# Maximum gap near the Fermi level and substitution energy of point defects in crystals that contain nitrogen

The table lists the maximum gap near the Fermi level and substitution energy of 10 point defects in crystals that contain nitrogen, calculated with PBE in Quantum ESPRESSO 7.5.

```
crystal	crystal structure	defect	max. gap near the Fermi level (eV)	substitution energy (eV)
YScInN3	I4mm	Al-doped, cell of 30 atoms	1.1	2.301
Sc3GaN4	Pmm2	Cd-doped, cell of 32 atoms	1.3	1.958
Si3Ge3N8	P-6	O-doped, cell of 42 atoms	2.1	-0.068
Al5GaN6	Cm	O-doped, cell of 36 atoms	3.3	0.104
ScGaN2	R-3m	Ge-doped, cell of 28 atoms	1.5	1.728
Al2GaInN4	P-42m	Sn-doped, cell of 32 atoms	1.6	1.258
AlGa2N3	P3m1	S-doped, cell of 24 atoms	1.5	2.471
Al2PN	P3m1	Pb-doped, cell of 36 atoms	0.6	1.850
YScN2	P3m1	Cd-doped, cell of 36 atoms	0.5	5.840
ScGaInN3	P3m1	Ge-doped, cell of 24 atoms	0.6	1.310
```

A higher substitution energy tends to go with a smaller maximum gap near the Fermi level. Against this tendency, S-doped AlGa2N3 has a higher substitution energy than Ge-doped ScGaInN3 (2.471 eV against 1.310 eV) and yet a larger maximum gap near the Fermi level (1.5 eV against 0.6 eV). Of all entries, O-doped Al5GaN6 has the largest maximum gap near the Fermi level (3.3 eV) and Cd-doped YScN2 the smallest (0.5 eV). Defect energies are for neutral defects, with atoms exchanged with the pure elements.